### Computed minimum direct gaps for crystals of space group Cm

The table collects the calculated minimum direct gaps of 7 crystals of space group Cm, obtained with vdW-DF2 as implemented in SIESTA. The crystal structures had previously been relaxed with r2SCAN. The column of mean atomic masses is given by the formula of each crystal rather than by the calculations.

| crystal | minimum direct gap (eV) | mean atomic mass (u) |
|---|---|---|
| ScAl3N4 | 3.79 | 22.7 |
| YScIn2N4 | 1.21 | 52.4 |
| AlB3P2N2 | 1.29 | 18.7 |
| ScAlIn2N4 | 1.89 | 44.7 |
| LaBi3O8 | 1.21 | 74.5 |
| InAlN2 | 1.48 | 42.5 |
| Zn2CdTe2Se | 0.59 | 96.2 |

An inverse relation between mean atomic mass and minimum direct gap is seen: the crystals with a higher mean atomic mass mostly show a smaller minimum direct gap. One deviation is seen for ScAlIn2N4 compared with AlB3P2N2: the mean atomic mass is higher for ScAlIn2N4 (44.7 u) than for AlB3P2N2 (18.7 u), whereas the minimum direct gap of ScAlIn2N4 (1.89 eV) is larger than that of AlB3P2N2 (1.29 eV).